**Crystals of space group I4/mmm: heat capacity at 300 K and shear modulus**

Each row is one of 7 crystals of space group I4/mmm, with its calculated heat capacity at 300 K and shear modulus. The method was PET-OMAD-S, and the program was UPET 0.3.1.

| crystal | isobaric heat capacity at 300 K (J/(K·mol of atoms)) | shear modulus (GPa) |
|---|---|---|
| Ca2Bi | 24.76 | 23.74 |
| Ca2Sb | 24.55 | 26.69 |
| Ca2As | 24.78 | 31.55 |
| YC2 | 18.76 | 53.16 |
| Nb2Mo | 23.71 | 53.50 |
| V2Sn | 23.53 | 68.15 |
| Zr2HfN3 | 19.75 | 144.05 |

Crystals with a higher heat capacity at 300 K tend to have a lower shear modulus. Exceptions exist. Take V2Sn: its heat capacity at 300 K, 23.53 J/(K·mol of atoms), is higher than that of YC2, 18.76 J/(K·mol of atoms). Yet its shear modulus, 68.15 GPa, is higher than that of YC2, 53.16 GPa. Replacing one element by the next in its group gives Ca2As 31.55 GPa, Ca2Sb 26.69 GPa, Ca2Bi 23.74 GPa. The shear modulus decreases each time. The 3 crystals that contain calcium have a mean shear modulus of 27.33 GPa. The others average 79.72 GPa.